# The Young's modulus and elastic constant C33 of crystals that contain nitrogen

The table lists the calculated Young's modulus and elastic constant C33 of 18 crystals that contain nitrogen, obtained at the SevenNet-l3i5 level with SevenNet 0.13.0.

| crystal | structure | Young's modulus (GPa) | C33 (GPa) |
|---|---|---|---|
| Ga7As5N2 | R3m | 63.2 | 138.5 |
| In6AsN5 | P31m | 98.1 | 166.5 |
| GaNO4 | P3_221 | 83.0 | 175.4 |
| ZrGeN2 | R-3m | 75.4 | 201.3 |
| AlGaIn2N4 | P3m1 | 173.4 | 279.5 |
| TiAlN2 | P-4m2 | 184.4 | 282.7 |
| Y2ScInN4 | R3m | 228.0 | 305.6 |
| VWN | R3m | 111.8 | 320.3 |
| HfTiVN3 | P3m1 | 234.5 | 335.4 |
| Sc2AlN3 | I4/mmm | 338.4 | 355.7 |
| Zr4HfN5 | R-3m | 315.7 | 362.4 |
| Zr4CrN5 | I4/m | 241.5 | 435.2 |
| HfNbN2 | P-6m2 | 333.7 | 446.2 |
| Cr6CoRuN2 | P4/mmm | 162.5 | 511.8 |
| ZrHfTi2N4 | I4/mmm | 350.6 | 544.9 |
| Nb2VCN2 | I4mm | 302.6 | 550.2 |
| TiMoN2 | P6_3/mmc | 240.6 | 584.9 |
| CrW7N8 | P3m1 | 314.5 | 595.5 |

Crystals with a higher elastic constant C33 mostly had a higher Young's modulus as well. A counterexample came from TiMoN2 and Sc2AlN3: with 584.9 GPa the elastic constant C33 of TiMoN2 was higher than the 355.7 GPa of Sc2AlN3, but its Young's modulus of 240.6 GPa was lower than 338.4 GPa.

The highest elastic constant C33 belonged to CrW7N8 (595.5 GPa), the lowest to Ga7As5N2 (138.5 GPa). Averaged over the 3 crystals that contain gallium, the elastic constant C33 came to 197.8 GPa. For the others it was 399.9 GPa.